## Table: maximum zone-centre phonon frequency without LO shift and band gap, crystals of three elements

Calculated maximum zone-centre phonon frequency without LO shift and band gap for 12 crystals of three elements (rVV10, the unnamed code). Mean atomic mass comes straight from the formula, not from the calculations.

| crystal | structure | max. phonon at Γ, no LO shift (cm⁻¹) | mean atomic mass (u) | band gap (eV) |
|---|---|---|---|---|
| H5C9Cl | P-1 | 3123 | 9.9 | 1.1 |
| H3SeC4 | P2_1/c | 3153 | 16.3 | 2.2 |
| SiHCl2 | P2_1/c | 2212 | 25.0 | 4.4 |
| CoPbH3 | Cmcm | 2397 | 53.8 | 0.0 |
| GeSnS2 | Pmc2_1 | 295 | 63.9 | 1.0 |
| Ga2TeSe2 | R3m | 211 | 85.0 | 0.0 |
| HfTiSe6 | Pm | 297 | 87.5 | 0.0 |
| Sc2GeTe4 | R3m | 234 | 96.1 | 0.0 |
| AlSnTe3 | P-31m | 249 | 105.7 | 0.2 |
| Pb2SeO | P-4m2 | 157 | 127.3 | 0.0 |
| Au2Ge2Te5 | P-3m1 | 141 | 130.8 | 0.0 |
| Ga2Pb2Te5 | P-3m1 | 131 | 132.4 | 0.0 |

Of all entries, H3SeC4 shows the highest maximum zone-centre phonon frequency without LO shift (3153 cm⁻¹) and Ga2Pb2Te5 the lowest (131 cm⁻¹). In crystals whose mean atomic mass is higher, the maximum zone-centre phonon frequency without LO shift is mostly lower. Compare AlSnTe3 with Ga2TeSe2: AlSnTe3 has the higher mean atomic mass (105.7 u against 85.0 u) but the higher maximum zone-centre phonon frequency without LO shift (249 cm⁻¹ against 211 cm⁻¹). Averaged over the 4 crystals that contain hydrogen, the maximum zone-centre phonon frequency without LO shift is 2721 cm⁻¹. The remaining crystals average 214 cm⁻¹.